GPAW was used to calculate minimum direct gap and effective hole mass at the PBE level for 7 crystals of space group P-6m2, and the table reports the values obtained. Structures used in these calculations had been relaxed with rev-vdW-DF2. Unlike the other quantities, the mean atomic mass requires no calculation of the crystal. It is fixed by the formula.

```
crystal   minimum direct gap (eV)  hole mass (mₑ)  mean atomic mass (u)
B2PN                        0.526           0.116                  16.7
ZnPbS2                      0.587           1.405                  84.2
Al2PN                       0.871           1.333                  24.7
Ga2PCl                      0.936           1.030                  51.5
Ge3SnI8                     2.027           1.244                 112.6
Ge3SnBr8                    2.227           1.813                  81.3
Ge3SnCl8                    2.279           2.514                  51.7
```

Crystals with a larger minimum direct gap mostly have a larger effective hole mass as well. Ga2PCl and ZnPbS2 deviate from this tendency. Ga2PCl has the larger minimum direct gap of the two (0.936 eV against 0.587 eV), yet its effective hole mass is smaller than that of ZnPbS2 (1.030 mₑ against 1.405 mₑ). The largest effective hole mass in the table belongs to Ge3SnCl8 (2.514 mₑ), the smallest to B2PN (0.116 mₑ).